**Computed band gaps, crystals that contain nitrogen**

This table gives calculated band gaps of 10 crystals that contain nitrogen. The calculations were done with r2SCAN in the unnamed code. The mean atomic mass is not a calculated result. It follows from the chemical formula.

```
crystal   structure  band gap (eV)  mean atomic mass (u)
YAl3N4         P3m1            2.8                 28.23
Al2GaN3          Cm            3.9                 27.62
LaN          P4/nmm            1.9                 76.46
GaN            I4mm            0.7                 41.87
AlN       rock salt            5.5                 20.49
Y2AlN3       I4/mmm            0.9                 41.14
BN            P-6m2            5.0                 12.41
Ta3N     Cu3Au type            0.0                139.21
TaN       rock salt            0.0                 97.48
Ta2N          P-31m            0.0                125.30
```

In general, the mean atomic mass decreases as the band gap increases, though not in every case. LaN and GaN go against this. LaN has the larger band gap (1.9 eV against 0.7 eV), yet its mean atomic mass, 76.46 u, is higher than that of GaN, 41.87 u. The mean band gap is 0.0 eV among the 3 crystals that contain tantalum and 3.0 eV among the others.